The following values of the density, formation energy, volume per atom and band gap refer to 9 crystals of 5 elements and were obtained from PBE calculations performed with the unnamed code.

```
crystal        structure  density (g/cm³)  formation energy (eV/atom)  volume per atom (Å³)  band gap (eV)
YCd4SbS3O           Pmmm            5.396                       -0.73                  23.8            0.0
In3CuAu2PdSn          Pm           10.372                       -0.21                  20.6            0.0
SrCaTi4Pb2O12     I4/mmm            6.290                       -2.69                  12.2            1.9
GaAuGeTe3Se           P1            6.230                       -0.20                  30.5            0.3
AlInHgSe2O2           C2            5.309                       -1.04                  23.8            0.8
RbBe2BO3F2           R32            2.800                       -2.83                  13.2            5.9
Mg2Zn2Si4P5N3         P1            3.134                       -0.49                  16.2            1.1
KLaZrSnO6         I4/mmm            5.710                       -2.65                  14.1            3.7
Sr3CaLiGaAs4          Cm            4.144                       -1.01                  27.2            0.2
```

The highest formation energy in the table belongs to GaAuGeTe3Se (-0.20 eV/atom), the lowest to RbBe2BO3F2 (-2.83 eV/atom). The band gap and the formation energy tend to move in opposite directions: where the band gap is larger, the formation energy is mostly lower. An exception is GaAuGeTe3Se compared with YCd4SbS3O: its band gap is larger, 0.3 eV against 0.0 eV, yet its formation energy, -0.20 eV/atom, is higher than the -0.73 eV/atom of YCd4SbS3O. Mg2Zn2Si4P5N3 and Sr3CaLiGaAs4 likewise depart from the tendency: Mg2Zn2Si4P5N3 has the larger band gap (1.1 eV against 0.2 eV), but its formation energy of -0.49 eV/atom is higher than that of Sr3CaLiGaAs4, which is -1.01 eV/atom. Separating the 5 crystals that contain oxygen from the others gives mean formation energy values of -1.99 eV/atom and -0.48 eV/atom respectively. With PBE, calculated band gaps tend to fall below measured values.